### Band gaps for a set of crystals of space group Cm

Table 1 lists the band gaps of 15 crystals of space group Cm, calculated at the r2SCAN+D3(BJ) level with GPAW 26.7.0. Prior to these calculations, all structures were relaxed with PBEsol. Unlike the other columns, the mean atomic mass is obtained from the formula rather than from the calculations. It should be kept in mind that calculations of this kind say nothing about whether all of these crystals can be made. Several exist only on paper.

```
crystal	band gap (eV)	mean atomic mass (u)
In3SbAsP	0.165	95.35
Ce2ZnCu3	0.000	89.38
GaAlSb2	0.960	85.06
AlGaIn2SbAs3	0.000	84.11
Ga3In3SbAs2P3	0.000	76.51
AlGa3In2As6	0.594	76.28
Cs2Ge2Br3Cl3	0.968	75.71
Al2Ga3InAs6	1.014	68.96
Ga6SbAs3P2	0.727	68.90
In6PN5	0.000	65.83
Zn2SeS	2.290	60.45
AlIn3O6	1.732	46.74
B3SbAsP	0.804	43.35
LaAs3O8	2.469	40.97
GaAlP2	1.904	39.66
```

A larger band gap mostly goes together with a lower mean atomic mass. One departure from this trend involves GaAlSb2 and In6PN5: although the band gap of GaAlSb2 is larger (0.960 eV versus 0.000 eV), its mean atomic mass, 85.06 u, is higher than that of In6PN5, 65.83 u. A mean band gap of 0.443 eV is found for the 6 crystals that contain antimony, and one of 1.219 eV for all others.